Here are 7 sheets that contain antimony with their mean nearest-neighbour distance and in-plane Young's modulus. The values were calculated with PET-MAD-S 1.6, using UPET 0.3.1.

```
crystal   mean nearest-neighbour distance (Å)  in-plane Young's modulus (N/m)
GeSb2Te4                               2.9892                            68.4
Sb2Te3                                 3.0347                            44.4
PbSb2Te4                               3.0983                            52.1
LiSbBr4                                2.7787                            19.2
AgSbBr4                                2.8203                            14.4
SnSb2Te4                               3.0650                            52.1
NaSbBr4                                2.8319                            15.8
```

The in-plane Young's modulus ranges from 14.4 N/m for AgSbBr4 up to 68.4 N/m for GeSb2Te4. The in-plane Young's modulus and the mean nearest-neighbour distance mostly move together in this table, with a higher in-plane Young's modulus usually meaning a larger mean nearest-neighbour distance. An example that does not fit is GeSb2Te4, whose in-plane Young's modulus of 68.4 N/m is higher than the 52.1 N/m of PbSb2Te4, while its mean nearest-neighbour distance, at 2.9892 Å, is smaller than the 3.0983 Å of PbSb2Te4.